For this part of the report, 7 crystals of four elements were calculated with TPSS in VASP, and their band gap and effective hole mass are given in the table. For the geometry, structures that had previously been relaxed with PBE+D3(BJ) were used. The column with the mean atomic mass was added from the formulas and was not an output of the calculations.

| crystal | mean atomic mass (u) | band gap (eV) | hole mass (mₑ) |
|---|---|---|---|
| Mg2PbIBr5 (Pm) | 86.9 | 2.84 | 1.81 |
| Mg2PbI3Br3 (Pm) | 97.4 | 2.44 | 1.44 |
| Ga3InSe2S2 (P3m1) | 68.3 | 1.09 | 0.30 |
| WMoSe2S2 (Cm) | 83.6 | 0.77 | 0.75 |
| BiSbTeSe2 (R3m) | 123.3 | 0.41 | 0.13 |
| BiSbTeSe2 (R-3m) | 123.3 | 0.38 | 0.15 |
| BiSb3Te2Se4 (Pm) | 114.5 | 0.32 | 0.12 |

When the crystals were compared, those with a larger effective hole mass mostly also had a larger band gap. WMoSe2S2 and Ga3InSe2S2 went against this. With 0.75 mₑ, WMoSe2S2 had a larger effective hole mass than Ga3InSe2S2, which had 0.30 mₑ. Even so, the band gap of WMoSe2S2, 0.77 eV, was smaller than that of Ga3InSe2S2, 1.09 eV. The largest effective hole mass in the table was found for Mg2PbIBr5, at 1.81 mₑ, while the smallest effective hole mass was that of BiSb3Te2Se4, at 0.12 mₑ.